### Calculated density and volume per atom for crystals of the Cu3Au type

Listed below are the density and volume per atom of 13 crystals of the Cu3Au type. The values were calculated with the unnamed code at the LDA level. Mean atomic masses were obtained from the formulae rather than from the calculations. The volumes calculated with LDA are expected to be somewhat smaller than in experiment, which makes the densities slightly too high.

```
crystal  mean atomic mass (u)  density (g/cm³)  volume per atom (Å³)
MnNi3                      58             9.29                 10.32
AlCu3                      54             7.82                 11.56
V3Pt                       87            10.94                 13.21
ZnPd3                      96            11.58                 13.79
TiPd3                      92            10.83                 14.08
ZrRh3                     100            11.40                 14.56
InPt3                     175            18.63                 15.60
ZrPt3                     169            17.93                 15.66
Ti3Ag                      63             6.56                 15.92
Pt3Pb                     198            19.95                 16.49
In3Se                     106             7.17                 24.52
In3Sb                     117             7.58                 25.53
LaTl3                     188            11.74                 26.60
```

With 26.60 Å³, the volume per atom of LaTl3 is the largest in the set. The smallest volume per atom, 10.32 Å³, is calculated for MnNi3. As a general tendency, crystals whose mean atomic mass is higher also have a larger volume per atom. One counterexample is found in ZnPd3, whose mean atomic mass is higher than that of Ti3Ag (96 u against 63 u) while its volume per atom is smaller (13.79 Å³ against 15.92 Å³). The 3 crystals that contain indium show a mean volume per atom of 21.88 Å³, compared with 15.22 Å³ for the remaining ones.